Below are the outward shift of the neighbours and maximum gap near the Fermi level of 14 point defects in crystals that contain silicon, as calculated using r2SCAN in VASP.

```
crystal,crystal structure,defect,mean outward shift of neighbours (Å),max. gap near the Fermi level (eV)
Mg4SiSnO8,F-43m,"Mg vacancy, cell of 27 atoms",0.137,2.91
Si5GeSn2,Cmm2,"Sn-on-Ge antisite, cell of 32 atoms",0.131,0.31
Ge2SiN4,I-42d,"Ge-on-Si antisite, cell of 28 atoms",0.092,3.04
ZnSiCl6,R-3,"Si-on-Zn antisite, cell of 32 atoms",0.081,2.10
SiGe,Cm,"Ge-on-Si antisite (site 1 of 5), cell of 30 atoms",0.037,0.73
ZrSi3O8,Cmmm,"O vacancy (next to 3 Si), cell of 23 atoms",0.025,1.52
Si5Ge3,Cmm2,"Si-on-Ge antisite (next to 1 Ge and 3 Si), cell of 32 atoms",-0.036,0.63
Si3Ge3N8,R3,"N vacancy (next to 1 Ge and 2 Si), cell of 27 atoms",-0.041,1.11
MgSiP2O8,Amm2,"P vacancy (site 1 of 2), cell of 23 atoms",-0.051,3.33
HfSiC2,P3m1,"C vacancy (site 4 of 6), cell of 35 atoms",-0.068,0.69
Si5GeN8,I-4,"N vacancy (next to 1 Ge and 2 Si), cell of 27 atoms",-0.083,1.32
Mg4SiGeO8,P3m1,"O vacancy (site 3 of 4), cell of 27 atoms",-0.132,3.43
Si7Sn,P-43m,"Si-on-Sn antisite, cell of 32 atoms",-0.167,0.55
Si4SnC5,I-4,"C-on-Si antisite, cell of 40 atoms",-0.207,1.96
```

- At the top of the range for maximum gap near the Fermi level is the O vacancy in Mg4SiGeO8, with 3.43 eV. At the bottom is the Sn-on-Ge antisite in Si5GeSn2, with 0.31 eV.
- No clear trend links outward shift of the neighbours with maximum gap near the Fermi level across these crystals.
- Splitting the table, the 3 crystals that contain magnesium give a mean maximum gap near the Fermi level of 3.22 eV and the others 1.27 eV.